Below you'll find the Fermi velocity and density of 9 crystals of two elements. Everything was calculated in GPAW at the r2SCAN level.

```
crystal,mean Fermi velocity (×10⁵ m/s),density (g/cm³)
HfCl2 (fluorite),1.8,6.9
YRh (CsCl type),5.2,8.0
TaW (Imma),5.7,17.9
CuMo (R-3m),6.1,9.5
NiP (Cmcm),6.9,6.1
ZrS (rock salt),8.1,5.8
InTe (rock salt),9.7,6.7
InCu3 (Cu3Au type),12.2,9.2
ZnCu (Fd-3m),13.5,8.5
```

Between density and Fermi velocity there's no clear relation in this table. The range of density runs from 5.8 g/cm³ for ZrS up to 17.9 g/cm³ for TaW.